Calculations with LDA in SIESTA 5.4.2 supply the density of states near the Fermi level and net spin moment per atom of the 13 crystals that contain cobalt gathered in the following table. Before these calculations, the structures were relaxed with another method, PBEsol. The mean atomic mass is given by the chemical formula alone and was not calculated.

```
crystal      structure  DOS within 0.2 eV of the Fermi level (states/eV per atom)  mean atomic mass (u)  net moment per atom (μB)
CrCo2CuO4         C2/m                                                        0.3                    37                     0.510
Co2NiCu2          Immm                                                        1.0                    61                     0.655
CoNiRu2          P-6m2                                                        1.2                    80                     0.180
Sr2MnCoO6       P4/mmm                                                        0.6                    39                     0.493
CoIr2Ru3          C2/m                                                        1.0                   124                     0.000
ScCo5           P6/mmm                                                        1.7                    57                     1.069
Mn2CoIrGe2       P-6m2                                                        0.7                    84                     0.945
MnCoNi6         P4/mmm                                                        1.3                    58                     1.068
Ti3Co3SiGe2      P-62m                                                        0.9                    55                     0.000
MnCoB2          Pmn2_1                                                        0.6                    34                     0.452
MnCoAs            Pmm2                                                        0.7                    63                     0.963
Co2SiGe         Pmn2_1                                                        0.7                    55                     0.000
TaAl2Co         I4/mmm                                                        1.1                    73                     0.030
```

Averaged over the 5 crystals that contain manganese, the net spin moment per atom comes to 0.784 μB, while the others average 0.305 μB. Here the density of states near the Fermi level and the net spin moment per atom appear to vary independently of each other.